## Table of density, band gap and volume per atom for crystals of the ReO3 type

Here are 7 crystals of the ReO3 type with their density, band gap and volume per atom. Every value comes from an r2SCAN calculation run in the unnamed code.

| crystal | density (g/cm³) | band gap (eV) | volume per atom (Å³) |
|---|---|---|---|
| Cu3N | 6.2 | 0.23 | 13.6 |
| TaF3 | 5.7 | 0.00 | 17.4 |
| BiF3 | 4.8 | 3.55 | 23.2 |
| FeBr3 | 3.7 | 0.00 | 33.1 |
| MnBr3 | 3.7 | 0.00 | 33.0 |
| MnCl3 | 2.5 | 0.00 | 26.6 |
| ScCl3 | 2.1 | 3.05 | 30.6 |

Here density and volume per atom pull in opposite directions. Where the density is higher, the volume per atom is usually smaller. Compare FeBr3 with ScCl3. FeBr3 has a higher density, 3.7 g/cm³ against 2.1 g/cm³, and still its volume per atom, at 33.1 Å³, is larger than that of ScCl3, at 30.6 Å³. Why is FeBr3 denser than ScCl3 when its atoms take up more space? The heavier average mass of its atoms, 73.9 u against 37.8 u, explains it. Density is simply mean atomic mass divided by volume per atom, and here the mass wins. FeBr3 has the largest volume per atom in the table, at 33.1 Å³, and Cu3N the smallest, at 13.6 Å³.